The table lists the volume per atom, elastic constant C13, minimum optical phonon frequency and elastic constant C12 of 18 crystals of space group R3, which we calculate with SevenNet-l3i5 in SevenNet 0.13.0.

| crystal | volume per atom (Å³) | C13 (GPa) | min. optical phonon at Γ (cm⁻¹) | C12 (GPa) |
|---|---|---|---|---|
| Ge3Sn3P8 | 22.1 | 29 | 18.22 | 19.4 |
| Li2TaNbS6 | 19.4 | 33 | 49.57 | 38.5 |
| Al3GaIn4S12 | 20.3 | 47 | 54.72 | 75.8 |
| NaNb2AgO6 | 12.7 | 68 | 62.27 | 87.4 |
| FePt3Si4 | 13.9 | 201 | 71.28 | 197.8 |
| ScIn5N6 | 15.8 | 87 | 84.46 | 102.3 |
| Ti2CdGeO6 | 12.9 | 47 | 92.99 | 93.7 |
| Zr3GaMo3Sn | 18.5 | 123 | 106.36 | 109.9 |
| Li2NbBiO6 | 12.4 | 20 | 106.95 | 85.0 |
| Lu2ScAlO6 | 11.9 | 106 | 118.42 | 147.1 |
| MgCuGeSnO6 | 10.9 | 82 | 126.31 | 145.2 |
| Fe2RuSbO6 | 11.4 | 165 | 130.75 | 188.6 |
| CrFeCo6Si8 | 11.1 | 136 | 131.36 | 138.9 |
| Co3NiSi3Ge | 11.4 | 157 | 145.50 | 162.8 |
| MgZnSi2O6 | 9.2 | 74 | 152.22 | 151.4 |
| ZrTiNi2O6 | 11.0 | 106 | 157.81 | 157.5 |
| FeCo3Si4 | 10.9 | 144 | 166.30 | 154.0 |
| TiAl3O6 | 9.3 | 130 | 233.32 | 177.5 |

- FePt3Si4 has the highest elastic constant C12 in the table, 197.8 GPa, and Ge3Sn3P8 has the lowest elastic constant C12, 19.4 GPa.
- As a tendency, the table pairs a higher elastic constant C13 with a higher elastic constant C12.
- Zr3GaMo3Sn and MgZnSi2O6 go against this tendency. The elastic constant C13 of Zr3GaMo3Sn is higher (123 GPa against 74 GPa), yet its elastic constant C12 is lower (109.9 GPa against 151.4 GPa).